Computed volume per atom and density for a set of crystals that contain oxygen

Here we compare 10 crystals that contain oxygen in terms of their volume per atom and density. The values were computed with PBE+D3, using VASP 6.6.1. The mean atomic mass is not a result of the calculations. It follows directly from the chemical formula.

```
crystal  structure  mean atomic mass (u)  volume per atom (Å³)  density (g/cm³)
CoO        WC type                  37.5                   9.2              6.7
MgO2          Pa-3                  18.8                   9.6              3.2
FeO      rock salt                  35.9                   9.8              6.1
NaCrO2        R-3m                  26.7                  10.2              4.3
BPO4           I-4                  17.6                  10.7              2.7
Nb2O5           C2                  38.0                  11.4              5.5
HfO2        P2_1/c                  70.2                  11.5             10.1
BaTiO3        P4mm                  46.6                  13.2              5.9
CdO      rock salt                  64.2                  13.5              7.9
BiClO       P4/nmm                  86.8                  19.1              7.5
```

There is a general tendency for the volume per atom to be larger where the mean atomic mass is higher. Compare CoO with BPO4. Although CoO has the higher mean atomic mass (37.5 u versus 17.6 u), its volume per atom of 9.2 Å³ is smaller than that of BPO4, which is 10.7 Å³. The volume per atom is largest for BiClO (19.1 Å³) and smallest for CoO (9.2 Å³).